Calculated mean nearest-neighbour distance, bulk modulus and elastic constant C13 are given for 9 crystals of space group I-42d. The calculations were done with PBEsol in VASP.

```
crystal,mean nearest-neighbour distance (Å),bulk modulus (GPa),C13 (GPa)
AgAsN2,1.942,146.9,125
CuSbN2,2.044,143.3,128
Al2TeC,2.169,94.2,78
TiS2,2.260,14.3,13
Be2TeSe,2.286,68.8,47
Ga2AsP,2.381,77.3,55
Al2AsP,2.395,79.4,60
In2AsP,2.571,60.7,48
CdSnAs2,2.628,54.9,45
```

The elastic constant C13 ranges from 13 GPa for TiS2 to 128 GPa for CuSbN2. The elastic constant C13 and the bulk modulus tend to rise together. A higher elastic constant C13 is mostly found with a higher bulk modulus.

One exception is CuSbN2 compared with AgAsN2: CuSbN2 has the higher elastic constant C13 of the two (128 GPa against 125 GPa), yet its bulk modulus is lower (143.3 GPa against 146.9 GPa). Down one group, with all else kept, the elastic constant C13 falls step by step: Al2AsP 60 GPa, Ga2AsP 55 GPa, In2AsP 48 GPa.